Computed shear modulus and minimum optical phonon frequency for crystals of space group Cm

For 8 crystals of space group Cm, the shear modulus and minimum optical phonon frequency have been calculated with PET-MAD-S 1.6, using UPET. The results are collected in the table below.

\begin{tabular}{lrr}
\hline
crystal & shear modulus (GPa) & min. optical phonon at Γ (cm⁻¹) \\
\hline
VW2Si3Ge3 & 150.5 & 130.4 \\
Si3Ge4Pb & 37.9 & 43.0 \\
HfTi5C3N3 & 176.6 & 144.7 \\
TaW3Si6Ge2 & 156.4 & 108.8 \\
ZrHf & 41.6 & 69.6 \\
In4BiSbP2 & 21.6 & 30.9 \\
Y3Sc2AlN6 & 108.9 & 111.8 \\
VGaSb4S10 & 13.7 & 28.1 \\
\hline
\end{tabular}

A higher minimum optical phonon frequency is, for the most part, accompanied by a higher shear modulus. The comparison of VW2Si3Ge3 with TaW3Si6Ge2 runs against this tendency. Although the minimum optical phonon frequency of VW2Si3Ge3 is higher, at 130.4 cm⁻¹ compared with 108.8 cm⁻¹, its shear modulus of 150.5 GPa is lower than the 156.4 GPa of TaW3Si6Ge2. Among all entries, the minimum optical phonon frequency is highest for HfTi5C3N3, with 144.7 cm⁻¹, and lowest for VGaSb4S10, with 28.1 cm⁻¹.

It should be stated that calculations of this kind do not establish whether all of these crystals can be made, and some of them exist only on paper.